Films that contain silicon: surface energy relative to the bulk and H2 and ionisation energy

Listed below are 6 films that contain silicon. For each, the surface energy relative to the bulk and H2 and ionisation energy were obtained by calculation with PBE in CP2K.

| crystal | crystal structure | film | surface energy against bulk and H2 (J/m²) | ionisation energy (eV) |
|---|---|---|---|---|
| SiSn(001) | Pmma | 12.2 Å, H-capped | 0.9 | 4.416 |
| SiGe2Sn(11-20) | R3m | 4.2 Å, H-capped | 0.2 | 5.018 |
| SiGe(110) | zinc blende | 4.0 Å, H-capped | 0.2 | 5.109 |
| Si3Sn(100) | Fmm2 | 8.1 Å, H-capped | 0.2 | 4.770 |
| Si3Ge(010) | Cc | 10.1 Å, H-capped | 0.1 | 4.229 |
| SiC(10-10) | wurtzite | 5.4 Å, H-capped | -0.1 | 5.052 |

For the crystals in the table, the surface energy relative to the bulk and H2 does not follow the ionisation energy in any evident way.